The maximum gap near the Fermi level and maximum atomic spin moment given here for 10 point defects in crystals that contain oxygen are calculated values (HSE06, VASP). Structural relaxation was carried out beforehand with PBEsol.

```
crystal    crystal structure                                            defect  max. gap near the Fermi level (eV)  max. spin moment of an atom (μB)
NiO                     R-3m                  O interstitial, cell of 29 atoms                                 4.5                             1.633
HfTiO4                    Pc                      Ti vacancy, cell of 23 atoms                                 1.7                             0.729
LiInSi2O6               C2/c                        Ga-doped, cell of 40 atoms                                 4.2                             0.676
ZrTiPb2O6               P4mm                                           16.7% N                                 1.5                             0.611
TiZnO3                   R3c                                            25% Al                                 3.8                             0.574
YScNb2O8                  P2  Y-on-Nb antisite (6-fold site), cell of 24 atoms                                 2.8                             0.382
HfTi3O8                 Cmmm         O vacancy (site 3 of 3), cell of 23 atoms                                 3.2                             0.336
Y2O3                   P-3m1                  H interstitial, cell of 31 atoms                                 4.9                             0.197
Ba2TaBiO6                R-3                        Ag-doped, cell of 30 atoms                                 3.0                             0.082
Cs2CuAuO2               C2/m                        Zn-doped, cell of 36 atoms                                 1.7                             0.066
```

The maximum gap near the Fermi level and the maximum atomic spin moment show no systematic relation here. Of the crystals in the table, the H interstitial in Y2O3 has the largest maximum gap near the Fermi level (4.9 eV) and ZrTiPb2O6 with 16.7% N the smallest maximum gap near the Fermi level (1.5 eV).